For 6 crystals of space group P1 that contain phosphorus, the lattice parameter b, density, lattice parameter a and band gap were calculated with LDA, using VASP 6.6.1, and the results are collected in the following table.

```
crystal           b (Å)  density (g/cm³)   a (Å)  band gap (eV)
ScAl6Ga3In2P12   7.8152            3.332  7.5032           1.44
Cs2Zn2B2AsP3O16  7.7765            3.875  7.4176           4.42
CsZnBAsPO8       7.7721            4.006  7.4986           4.01
Cs2Zn2B2As3PO16  7.8906            4.132  7.4659           3.78
Ga4B2Sb3P3       6.6046            5.327  6.4776           0.00
Al2In10Sb10AsP   9.9875            5.544  8.9313           0.00
```

On the whole, a larger lattice parameter a is accompanied by a larger lattice parameter b, though some exceptions occur. An exception to this is found in ScAl6Ga3In2P12 and Cs2Zn2B2As3PO16. The lattice parameter a of ScAl6Ga3In2P12 is larger (7.5032 Å against 7.4659 Å), yet its lattice parameter b is smaller, at 7.8152 Å compared with 7.8906 Å. Of the crystals listed, Al2In10Sb10AsP has the largest lattice parameter a (8.9313 Å), while Ga4B2Sb3P3 has the smallest lattice parameter a (6.4776 Å).

Band gaps obtained with LDA tend to fall below the measured values. It is known that LDA tends to give slightly smaller volumes than measured. The densities are correspondingly slightly too high.